**Band gap and net spin moment per atom in a set of crystals that contain oxygen**

The following table holds calculated values. It gives the band gap and net spin moment per atom for 7 crystals that contain oxygen. The calculations used PBE+U in SIESTA. All structures had already been relaxed with PBE. This is a different method from the one used for the values. The formula of each crystal gives its mean atomic mass. No calculation is involved in that value.

| crystal | structure | mean atomic mass (u) | band gap (eV) | net moment per atom (μB) |
|---|---|---|---|---|
| Li2V3MnO8 | R3m | 25 | 0.7 | 0.6 |
| LiVNiO4 | Cmcm | 26 | 2.9 | 0.3 |
| MgTi2MnO6 | R3 | 27 | 2.6 | 0.5 |
| YTiAl2O6 | Imm2 | 29 | 2.3 | 0.1 |
| MnGeO3 | R-3 | 35 | 1.9 | 0.0 |
| MnSnO3 | R-3 | 44 | 1.0 | 0.0 |
| CoGeSnO4 | Pm | 45 | 1.3 | 0.4 |

Sorting these crystals by mean atomic mass gives no clear pattern in the band gap. Among these crystals, the band gap is largest for LiVNiO4 (2.9 eV). It is smallest for Li2V3MnO8 (0.7 eV).